**Calculated lattice parameter c, lattice parameter b and volume per atom of crystals of space group Cccm that contain gold**

Below are lattice parameter c, lattice parameter b and volume per atom of 6 crystals of space group Cccm that contain gold. All values were calculated with PET-OMat-S in UPET.

\begin{tabular}{lrrr}
\hline
crystal & c (Å) & b (Å) & volume per atom (Å³) \\
\hline
Al4AgAu & 8.7230 & 8.7471 & 17.78 \\
Al4CuAu & 8.5457 & 8.7895 & 16.27 \\
LiAl4Au & 8.9518 & 8.7876 & 16.52 \\
Al4AuPd & 8.6365 & 8.7422 & 17.02 \\
Al4AuPt & 8.7208 & 8.7694 & 17.10 \\
Al4NiAu & 8.3770 & 8.7871 & 15.79 \\
\hline
\end{tabular}

A larger volume per atom is mostly found in crystals whose lattice parameter c is larger. Compare LiAl4Au and Al4AuPt: the lattice parameter c is larger for LiAl4Au (8.9518 Å, against 8.7208 Å), but the volume per atom is smaller (16.52 Å³, against 17.10 Å³). LiAl4Au has the largest lattice parameter c in the table, 8.9518 Å, and Al4NiAu the smallest, 8.3770 Å.